Calculated longitudinal speed of sound and volume per atom for crystals of space group Pm-3m that contain oxygen

Each of the 15 crystals of space group Pm-3m that contain oxygen in this table has its longitudinal speed of sound and volume per atom given, calculated with MACE-MPA-0 in MACE 0.3.16.

```
crystal	longitudinal speed of sound (km/s)	volume per atom (Å³)
Ba3ZnO	3.08	33.3
Ba4S3O	4.22	31.1
Sr3ZnO	3.88	27.9
Sr3GaO	4.10	27.1
Sr3SiO	4.83	25.7
Ca4Se3O	5.26	23.9
Ca3GaO	5.54	22.2
Ca4SeO3	6.91	17.9
SrEu3O4	4.72	16.8
Eu3CdO4	4.53	15.8
Ca3MnO4	7.63	13.5
MgCd3O4	5.33	12.9
TaO	5.26	12.8
MgZn3O4	6.85	10.1
Mg3CuO4	8.21	9.6
```

The volume per atom ranges from 9.6 Å³ for Mg3CuO4 up to 33.3 Å³ for Ba3ZnO. Crystals with a larger volume per atom mostly have a lower longitudinal speed of sound. TaO and Ca4SeO3 are one counterexample. The volume per atom of Ca4SeO3 (17.9 Å³) is larger than that of TaO (12.8 Å³), but the longitudinal speed of sound of Ca4SeO3 (6.91 km/s) is higher than that of TaO (5.26 km/s). Ca4Se3O and Eu3CdO4 also break the tendency. Ca4Se3O has the larger volume per atom of the two, 23.9 Å³ against 15.8 Å³, while its longitudinal speed of sound of 5.26 km/s is higher than the 4.53 km/s of Eu3CdO4. The 3 crystals that contain magnesium have a mean volume per atom of 10.9 Å³. The others average 22.3 Å³.